## Computed values of distance to the site's neighbours and density of states near the Fermi level for point defects in crystals that contain gallium

This table records the distance to the site's neighbours and density of states near the Fermi level calculated for 17 point defects in crystals that contain gallium. The unnamed code was used with r2SCAN throughout.

```
crystal      crystal structure                      defect  mean distance to neighbours (Å)  DOS within 0.4 eV of the Fermi level (states/eV per atom)
Zr2Ga                   I4/mcm                    12.5% Ge                             2.84                                                       0.86
Ti10Ga6C                 P-31m                       5% Ta                             2.69                                                       0.81
GaFe3                    Fm-3m                      25% Sn                             2.60                                                       0.75
GaCo                 CsCl type  In-doped, cell of 32 atoms                             2.55                                                       0.60
La3Ga2In3Tl                 P3  Pb-doped, cell of 27 atoms                             3.29                                                       0.53
Ba3Al3Ga2             P6_3/mmc   K-doped, cell of 32 atoms                             3.57                                                       0.43
Ta2GaC                P6_3/mmc   P-doped, cell of 32 atoms                             2.33                                                       0.39
GaFeCo2                Heusler  Si-doped, cell of 32 atoms                             2.40                                                       0.38
GaInTe2                     Pm                    8.33% Cd                             3.02                                                       0.36
ZrAl2Ga                 I4/mmm  Sn-doped, cell of 36 atoms                             2.98                                                       0.29
Ga3Pt2                   P-3m1                    5.56% Cd                             2.73                                                       0.22
GaCuSe2                   P3m1  Al-doped, cell of 36 atoms                             2.45                                                       0.17
Ga7Sb6As                   R3m                    16.7% Se                             2.56                                                       0.14
GaIn2Sb3                  P3m1  Sn-doped, cell of 24 atoms                             2.90                                                       0.12
Ga5Sb4As                   R3m                    6.25% Te                             2.75                                                       0.09
Ga6InSb5As2                R3m                       5% Se                             2.61                                                       0.08
Al2Ga4PN5                 P3m1  Zn-doped, cell of 48 atoms                             2.05                                                       0.04
```

The density of states near the Fermi level ranged from 0.04 states/eV per atom for Zn-doped Al2Ga4PN5 to 0.86 states/eV per atom for Zr2Ga with 12.5% Ge. Within this table, no clear connection was found between the density of states near the Fermi level of a crystal and its distance to the site's neighbours. Splitting the table into the 4 crystals that contain antimony and the rest gave mean densities of states near the Fermi level of 0.11 states/eV per atom and 0.45 states/eV per atom.